Density and lattice parameter a across crystals of space group P-4m2 that contain selenium

The numbers below are calculated, not measured: density and lattice parameter a for 16 crystals of space group P-4m2 that contain selenium, obtained with PET-MAD-S 1.6 in UPET. The mean atomic mass isn't a calculated result. It follows directly from the chemical formula.

| crystal | mean atomic mass (u) | density (g/cm³) | a (Å) |
|---|---|---|---|
| CdPbSe2 | 119.39 | 5.818 | 4.53 |
| Cd4Te3Se | 113.93 | 5.634 | 4.56 |
| ZnPbSe2 | 107.63 | 5.914 | 4.24 |
| ZrHfSe4 | 97.60 | 6.688 | 4.60 |
| LaNbSe4 | 91.28 | 5.838 | 4.65 |
| In3CuAs2Se2 | 89.47 | 5.618 | 4.24 |
| ZrSnSe4 | 87.64 | 5.653 | 4.57 |
| ZnSnSe2 | 85.51 | 4.848 | 4.17 |
| Zn2TeSe | 84.33 | 5.478 | 4.16 |
| Ba2CdSe2F2 | 83.29 | 5.511 | 4.29 |
| ZrTiSe4 | 75.83 | 5.418 | 4.53 |
| Sr2CdSe2F2 | 69.08 | 5.124 | 4.08 |
| ZrSeO | 62.06 | 4.628 | 3.71 |
| MgCu2Se2 | 61.87 | 5.255 | 4.32 |
| Zn2SeS | 60.45 | 4.751 | 3.91 |
| Ca2CdSe2F2 | 55.50 | 4.597 | 3.91 |

Of all the entries, ZrSeO has the smallest lattice parameter a (3.71 Å), while LaNbSe4 has the largest (4.65 Å). As a rough rule, crystals with a larger lattice parameter a here also tend to have a higher density, though not in every case. Cd4Te3Se and ZnPbSe2 go against the trend. The lattice parameter a is larger for Cd4Te3Se (4.56 Å versus 4.24 Å), but the density of Cd4Te3Se (5.634 g/cm³) is lower than that of ZnPbSe2 (5.914 g/cm³). In Ca2CdSe2F2 3.91 Å, Sr2CdSe2F2 4.08 Å, Ba2CdSe2F2 4.29 Å, one element is replaced by heavier members of the same group, and each step gives a larger value of the lattice parameter a.